Listed below are 10 elemental crystals with their volume per atom and density. These are calculated values, obtained with MACE-MPA-0 in MACE.

| crystal | structure | volume per atom (Å³) | density (g/cm³) |
|---|---|---|---|
| Nd | P6_3/mmc | 35.454 | 6.8 |
| In | bcc | 27.503 | 6.9 |
| Sn | bcc | 27.344 | 7.2 |
| Hf | bcc | 22.641 | 13.1 |
| Au | fcc | 18.083 | 18.1 |
| Mo | I4/mmm | 15.953 | 10.0 |
| Pd | R-3m | 15.584 | 11.3 |
| Tc | bcc | 14.629 | 11.1 |
| Co | P6_3/mmc | 10.887 | 9.0 |
| Be | hcp | 7.759 | 1.9 |

Across these crystals, the volume per atom and the density vary without any clear relation to each other. The relation used throughout is that density equals the mean atomic mass divided by the volume per atom. The factor 1.6605 converts from u per Å³ to g/cm³. The largest volume per atom belongs to Nd (35.454 Å³), and the smallest volume per atom to Be (7.759 Å³).